Listed below are the maximum atomic spin moment and band gap on the k-point mesh of 8 crystals that contain bismuth, as calculated with PBE+U using VASP 6.6.1. Gaps under 0.1 eV are given as zero.

| crystal | structure | max. spin moment of an atom (μB) | gap on the k-point mesh (eV) |
|---|---|---|---|
| EuOs4Bi12 | Im-3 | 6.8 | 0.00 |
| Eu2Pd4Bi5 | P2_1/m | 6.7 | 0.00 |
| Na3Fe2BiO6 | C2/m | 4.2 | 2.11 |
| LaFe4Bi3O12 | Pm | 4.2 | 2.33 |
| Mn5Co2BiO12 | C2/m | 4.0 | 0.00 |
| Fe2BiAsO6 | Cmc2_1 | 3.7 | 2.47 |
| Sr2MnBiO6 | Fm-3m | 3.6 | 0.00 |
| Cr2AuBiO6 | R3 | 2.9 | 0.29 |

No clear relation between the maximum atomic spin moment and the band gap on the k-point mesh is apparent in this table. Averaged over the 3 crystals that contain iron, the band gap on the k-point mesh is 2.30 eV. For the other crystals, the average is 0.06 eV. The calculations do not establish that each of these crystals can be made, and several are known only as hypothetical structures.